For 7 crystals with the rock-salt structure we calculated the transverse speed of sound and volume per atom with PET-OMat-S+D3(BJ) in UPET 0.3.1. The values are set out in the following table.

```
crystal  transverse speed of sound (km/s)  volume per atom (Å³)
CsF                                 1.527                 27.66
BaTe                                1.819                 42.78
BaSe                                2.093                 36.08
BaS                                 2.412                 32.60
BaO                                 2.562                 21.60
MgO                                 5.967                  9.34
ScN                                 6.092                 11.22
```

Broadly, transverse speed of sound and volume per atom move in opposite directions: where the transverse speed of sound is higher, the volume per atom is usually smaller. Compare BaSe with CsF: transverse speed of sound 2.093 km/s against 1.527 km/s, volume per atom 36.08 Å³ against 27.66 Å³. Here the higher transverse speed of sound comes with a larger volume per atom, contrary to the tendency. Splitting the table, the 4 crystals that contain barium give a mean volume per atom of 33.27 Å³ and the others 16.07 Å³.